### Calculated electronic permittivity, mean nearest-neighbour distance, bulk modulus and Debye temperature of crystals of space group Cmmm

The electronic permittivity, mean nearest-neighbour distance, bulk modulus and Debye temperature of 13 crystals of space group Cmmm were obtained from PBEsol calculations run in VASP, and the results are tabulated here.

```
crystal,electronic relative permittivity,mean nearest-neighbour distance (Å),bulk modulus (GPa),elastic Debye temperature (K)
HfSiSn2O8,4.40,1.9150,219.2,585.77
YTaO4,4.92,2.0223,186.1,476.27
Ca3ZnO4,4.25,2.2954,124.4,532.21
Mg3ZnO4,3.59,2.1012,167.1,765.74
Si2GeSnO8,3.98,1.8250,249.9,801.56
ZrGe2SnO8,4.73,1.9343,214.0,620.28
TiSnO4,5.80,1.9800,208.7,621.05
ZnCdF4,2.62,2.0644,99.9,319.04
ZrHfO4,4.93,2.0803,219.7,528.58
SnSiO4,4.08,1.8393,243.2,720.35
TiGe2SnO8,5.21,1.9219,219.2,669.11
HfSiO4,4.32,1.8479,259.2,661.67
Si3GeO8,3.67,1.7828,277.8,1023.33
```

The calculated bulk modulus was highest for Si3GeO8 (277.8 GPa) and lowest for ZnCdF4 (99.9 GPa). Where the mean nearest-neighbour distance was larger, the bulk modulus was usually lower. One counterexample was ZrHfO4, whose mean nearest-neighbour distance of 2.0803 Å was larger than that of ZrGe2SnO8, at 1.9343 Å. Its bulk modulus, 219.7 GPa, was nevertheless higher than the 214.0 GPa found for ZrGe2SnO8. The mean nearest-neighbour distance of ZnCdF4, 2.0644 Å, was close to that of ZrHfO4, 2.0803 Å. Their bulk moduli differed clearly, however: 99.9 GPa against 219.7 GPa. A mean bulk modulus of 130.5 GPa was found for the 3 crystals that contain zinc, compared with 229.7 GPa for the remaining ones.